Computed net spin moment per atom and formation energy of selected crystals of three elements

Table contents: net spin moment per atom and formation energy of 9 crystals of three elements, from PBE calculations performed with VASP. The mean atomic mass is not a calculated quantity. It follows directly from the chemical formula.

```
crystal,mean atomic mass (u),net moment per atom (μB),formation energy (eV/atom)
Ba2NiGe3 (Fddd),92,0.0,-0.531
Sc2Cr3Si5 (Ibam),39,0.0,-0.422
La5FePb3 (P6_3/mcm),152,0.0,-0.410
La12CdNi6 (Im-3),112,0.0,-0.278
Zr3Mn8Zn (Cm),65,0.0,-0.128
Fe3AgB2 (P6_422),50,1.0,-0.019
VZn4Be8 (I4/mmm),30,0.0,-0.011
FeCo7Ni8 (Fmmm),59,1.2,-0.010
MnCu7Sb4 (Amm2),82,0.3,0.019
```

Among the listed crystals, formation energy is highest for MnCu7Sb4 (0.019 eV/atom) and lowest for Ba2NiGe3 (-0.531 eV/atom). In most cases the formation energy is higher where the net spin moment per atom is larger. For Fe3AgB2 and VZn4Be8 the trend does not hold: Fe3AgB2 has the larger net spin moment per atom (1.0 μB, 0.0 μB for VZn4Be8), and its formation energy of -0.019 eV/atom is lower than the -0.011 eV/atom of VZn4Be8.